The table lists 7 crystals of space group Fm-3m with their lattice parameter a, density and maximum zone-centre phonon frequency without LO shift, calculated with rev-vdW-DF2 in CP2K 2026.2.

```
crystal     a (Å)  density (g/cm³)  max. phonon at Γ, no LO shift (cm⁻¹)
K2CuAsCl6  9.9731              2.9                                283.40
K2CuPCl6   9.8132              2.7                                276.14
K3Bi       8.6641              3.3                                112.31
Li3Y       7.2127              1.9                                320.26
YCd3       7.1532              7.7                                152.45
YAl3       6.8703              3.5                                240.11
Ta3Nb      6.6047             14.7                                187.19
```

The maximum zone-centre phonon frequency without LO shift ranges from 112.31 cm⁻¹ for K3Bi to 320.26 cm⁻¹ for Li3Y. The density and the maximum zone-centre phonon frequency without LO shift tend to move in opposite directions: a higher density usually means a lower maximum zone-centre phonon frequency without LO shift. Ta3Nb and K3Bi go against this tendency: Ta3Nb has the higher density (14.7 g/cm³ against 3.3 g/cm³), yet its maximum zone-centre phonon frequency without LO shift, 187.19 cm⁻¹, is higher than that of K3Bi, 112.31 cm⁻¹.